The data set covers 6 crystals of two elements. Their effective hole mass, shear modulus and bulk modulus are computed values, from PBE+D3 calculations run in CP2K.

| crystal | hole mass (mₑ) | shear modulus (GPa) | bulk modulus (GPa) |
|---|---|---|---|
| BAs (zinc blende) | 0.2 | 127 | 131 |
| CaO (rock salt) | 0.9 | 79 | 110 |
| SrO (rock salt) | 0.8 | 59 | 88 |
| AlAs (zinc blende) | 0.2 | 41 | 70 |
| BaO (rock salt) | 1.0 | 38 | 71 |
| SnS2 (CdI2 type) | 0.6 | 22 | 36 |

Along CaO 0.9 mₑ, SrO 0.8 mₑ, BaO 1.0 mₑ, where one element is swapped for its heavier group neighbour at each step, the effective hole mass does not follow a single direction. Across these entries, shear modulus does not follow effective hole mass in any obvious way.